## Crystals of space group I-4m2 that contain sulfur: calculated density and lattice parameter a

Here I report calculated density and lattice parameter a for 9 crystals of space group I-4m2 that contain sulfur. All values come from PET-OMat-S+D3(BJ) calculations carried out in UPET 0.3.1.

| crystal | density (g/cm³) | a (Å) |
|---|---|---|
| ZnHg2S3 | 6.61 | 4.0206 |
| MnHg2S3 | 6.32 | 4.1051 |
| Cd2HgS3 | 5.67 | 4.1625 |
| Be2Cd3Se4S | 5.16 | 3.9093 |
| ZnCd6S7 | 4.71 | 4.0853 |
| MgCd4TeS4 | 4.62 | 4.2307 |
| Zn5TeS4 | 4.60 | 3.9132 |
| MgCd2S3 | 3.96 | 4.0992 |
| LaAlS3 | 3.42 | 3.9606 |

Of all entries, MgCd4TeS4 has the largest lattice parameter a (4.2307 Å) and Be2Cd3Se4S the smallest (3.9093 Å). In these data, knowing the density of a crystal says little about its lattice parameter a. I find a mean lattice parameter a of 4.0974 Å for the 5 crystals that contain cadmium, and of 3.9999 Å for all others.